The surface energy, band gap and work function of films that contain sulfur from calculation

The calculations used PBEsol as implemented in GPAW. They were carried out for 10 films that contain sulfur. The table gives the resulting surface energy, band gap and work function.

<table>
<tr><th>crystal</th><th>crystal structure</th><th>film</th><th>surface energy (J/m²)</th><th>band gap (eV)</th><th>work function (eV)</th></tr>
<tr><td>NbS2(001)</td><td>I4_1/amd</td><td>4.8 Å</td><td>0.634</td><td>0.000</td><td>4.952</td></tr>
<tr><td>PtSnS(001)</td><td>P2_13</td><td>12.2 Å</td><td>1.101</td><td>0.000</td><td>4.581</td></tr>
<tr><td>Ni2SeS(11-20)</td><td>P-6m2</td><td>7.0 Å</td><td>0.506</td><td>0.000</td><td>4.837</td></tr>
<tr><td>KMnCuS2(100)</td><td>I-4m2</td><td>5.8 Å</td><td>0.660</td><td>0.000</td><td>3.748</td></tr>
<tr><td>Hf3Sb2S3(10-10)</td><td>P-62m</td><td>6.2 Å</td><td>1.463</td><td>0.000</td><td>3.610</td></tr>
<tr><td>Sn4S5(001)</td><td>I4/m</td><td>5.5 Å</td><td>0.198</td><td>0.000</td><td>4.631</td></tr>
<tr><td>ScS(110)</td><td>rock salt</td><td>14.6 Å</td><td>1.150</td><td>0.000</td><td>3.134</td></tr>
<tr><td>CdSiCS(11-20)</td><td>P3m1</td><td>5.0 Å</td><td>0.877</td><td>0.000</td><td>4.522</td></tr>
<tr><td>Nb5Se2S2(001)</td><td>C2/m</td><td>13.8 Å</td><td>0.900</td><td>0.000</td><td>3.590</td></tr>
<tr><td>InS(010)</td><td>Pnnm</td><td>10.7 Å</td><td>0.788</td><td>0.000</td><td>4.357</td></tr>
</table>

No crystal in the table exceeds the surface energy of Hf3Sb2S3(10-10), which is 1.463 J/m². None falls below that of Sn4S5(001), which is 0.198 J/m². Where the work function is larger, the surface energy is mostly lower. Compare PtSnS(001) with KMnCuS2(100). PtSnS(001) has the larger work function of the two, 4.581 eV against 3.748 eV. Its surface energy is still higher, 1.101 J/m² against 0.660 J/m². This pair is an exception. The work function is almost equal for PtSnS(001) and Sn4S5(001), at 4.581 eV and 4.631 eV. The surface energy is not. It is 1.101 J/m² for PtSnS(001) and 0.198 J/m² for Sn4S5(001).